Computed outward shift of the neighbours and maximum shift of a host atom for germanium vacancies

Below are 10 germanium vacancies, each with its outward shift of the neighbours and maximum shift of a host atom as calculated with r2SCAN in VASP 6.6.1.

```
crystal,crystal structure,defect,mean outward shift of neighbours (Å),max. shift of a host atom (Å)
SiGe3,P3m1,"Ge vacancy (site 5 of 6), cell of 31 atoms",-0.61,2.30
GeAsSe,–,"Ge vacancy (site 1 of 2), sheet, cell of 23 atoms",-0.55,0.92
HfTiSi3Ge,Cm,"Ge vacancy (next to 4 Hf, 2 Si and 2 Ti), cell of 23 atoms",-0.10,0.40
WMo3Si4Ge4,P4mm,"Ge vacancy (next to 5 Ge, 4 Mo and 1 W), cell of 23 atoms",-0.05,0.18
SiGe2,P3m1,"Ge vacancy (site 6 of 8), cell of 35 atoms",-0.35,0.40
Si4Ge2SnC3,P3m1,"Ge vacancy (4-fold site), cell of 29 atoms",-0.38,0.45
WMoSi2Ge2,P4mm,"Ge vacancy (next to 1 Mo, 5 Si and 4 W), cell of 23 atoms",-0.05,0.22
K3AuGe4,Pmmn,"Ge vacancy (site 2 of 2), cell of 31 atoms",-0.05,0.53
Si2GeC,R3m,"Ge vacancy (site 2 of 2), cell of 31 atoms",-0.49,0.58
Ge3C,P-6m2,"Ge vacancy (site 3 of 3), cell of 31 atoms",-0.44,0.47
```

Crystals with a larger maximum shift of a host atom mostly have a smaller outward shift of the neighbours. The tendency does not hold between the Ge vacancy in K3AuGe4 and the Ge vacancy in SiGe2: the maximum shift of a host atom is 0.53 Å for the Ge vacancy in K3AuGe4 and 0.40 Å for the Ge vacancy in SiGe2, but the outward shift of the neighbours is -0.05 Å for the Ge vacancy in K3AuGe4 and -0.35 Å for the Ge vacancy in SiGe2, so the Ge vacancy in K3AuGe4 has the larger outward shift of the neighbours.